Surface energy and mean nearest-neighbour distance for a set of films that contain tin

The table lists the surface energy and mean nearest-neighbour distance of 7 films that contain tin, calculated with PBE in the unnamed code.

```
crystal            crystal structure    film  surface energy (J/m²)  mean nearest-neighbour distance (Å)
Si3Sn2Pb3(11-20)                P3m1   6.6 Å                  0.120                               2.6919
SnPb2Te2Se(10-10)              P-3m1  11.8 Å                  0.312                               3.0152
GaAg2Sn(11-20)                 P-6m2   9.7 Å                  0.323                               2.7317
AuPdSn2(11-20)                 P-3m1   8.5 Å                  0.779                               2.7472
Sr2TiSnO6(100)                  I4/m   8.5 Å                  0.950                               2.0529
VSn2(010)                       Fddd   9.5 Å                  0.976                               2.6531
SiGeSnN4(010)                 P2_1/m   6.3 Å                  1.657                               1.7734
```

The mean nearest-neighbour distance tends to fall as the surface energy rises. Compare AuPdSn2(11-20) with Si3Sn2Pb3(11-20): the surface energy is 0.779 J/m² and 0.120 J/m², so AuPdSn2(11-20) has the higher surface energy. The mean nearest-neighbour distance of AuPdSn2(11-20) (2.7472 Å) is nevertheless larger than that of Si3Sn2Pb3(11-20) (2.6919 Å). The highest surface energy belongs to SiGeSnN4(010) (1.657 J/m²), the lowest surface energy to Si3Sn2Pb3(11-20) (0.120 J/m²).